# Phosphorus-doped crystals: maximum gap near the Fermi level and substitution energy

PBE+D3(BJ) calculations in GPAW 26.7.0 supplied the maximum gap near the Fermi level and substitution energy of the 10 phosphorus-doped crystals in the following table.

```
crystal	crystal structure	defect	max. gap near the Fermi level (eV)	substitution energy (eV)
ZrS2	CdI2 type	P-doped, cell of 27 atoms	0.336	2.6
BiSI	Pnma	P-doped, cell of 24 atoms	1.193	2.2
SnSeS	Cm	P-doped, cell of 24 atoms	0.325	1.7
WSeS	P-3m1	P-doped, cell of 24 atoms	0.314	1.7
SbSeI	Pnma	P-doped, cell of 24 atoms	1.091	1.6
W2TeS3	P3m1	P-doped, cell of 24 atoms	0.215	1.5
Mo4Se7S	P3m1	P-doped, cell of 36 atoms	0.239	1.2
MoSe2	P6_3/mmc	P-doped, cell of 24 atoms	0.332	1.2
W3MoSe8	Pmm2	P-doped, cell of 24 atoms	0.438	1.1
VAsO5	Pmn2_1	P-doped, cell of 28 atoms	1.470	-2.7
```

No clear relation between the maximum gap near the Fermi level and the substitution energy appears in this table. The highest substitution energy belongs to P-doped ZrS2 (2.6 eV) and the lowest to P-doped VAsO5 (−2.7 eV). The defects are neutral, and their energies refer to atoms exchanged with the pure elements.